Here we turn to 14 films with (0001) faces. Their electron affinity, ionisation energy and band gap, as calculated with HSE06@PBE in GPAW, are listed in the table that follows. The starting point for these calculations was a set of structures already relaxed with r2SCAN.

```
crystal	crystal structure	film	electron affinity (eV)	ionisation energy (eV)	band gap (eV)
Si3N4(0001)	P6_3/m	4.4 Å	4.0	6.7	2.70
LuOF(0001)	R-3m	12.4 Å	1.7	7.9	6.14
SiSn(0001)	P-6m2	7.0 Å, H-capped	3.7	4.8	1.05
Si3As3N(0001)	P6_3/m	3.8 Å	3.3	6.2	2.87
SiO2(0001)	P3_221	9.1 Å	4.0	9.7	5.73
BeF2(0001)	P3_121	10.6 Å	2.1	11.5	9.42
SnO2(0001)	P3_221	8.4 Å	5.3	8.7	3.47
Ga2O3(0001)	R-3c	11.2 Å	3.4	7.9	4.48
In2O3(0001)	R-3c	4.8 Å	4.0	6.7	2.61
MgSiO3(0001)	R-3	18.3 Å	0.9	6.3	5.41
LaOF(0001)	R-3m	20.1 Å	0.8	6.7	5.97
SiGe(0001)	P-6m2	19.3 Å, H-capped	3.5	4.6	1.10
C(0001)	P6_3/mmc	12.5 Å, H-capped	0.7	3.7	3.02
Lu2S3(0001)	R-3c	6.0 Å	2.4	5.4	3.00
```

In most cases, a crystal with a larger band gap also has a higher ionisation energy, though this should be read as a tendency rather than a strict rule. LaOF(0001) is one case that doesn't fit. Its band gap of 5.97 eV is larger than the 3.47 eV of SnO2(0001). Its ionisation energy of 6.7 eV is lower than the 8.7 eV of SnO2(0001). A further exception appears when we compare C(0001) with In2O3(0001). Although C(0001) has a larger band gap than In2O3(0001), 3.02 eV as opposed to 2.61 eV, its ionisation energy is lower, at 3.7 eV compared with 6.7 eV. For the 3 crystals that contain fluorine, the mean band gap is 7.18 eV, and for all the others it is 3.22 eV.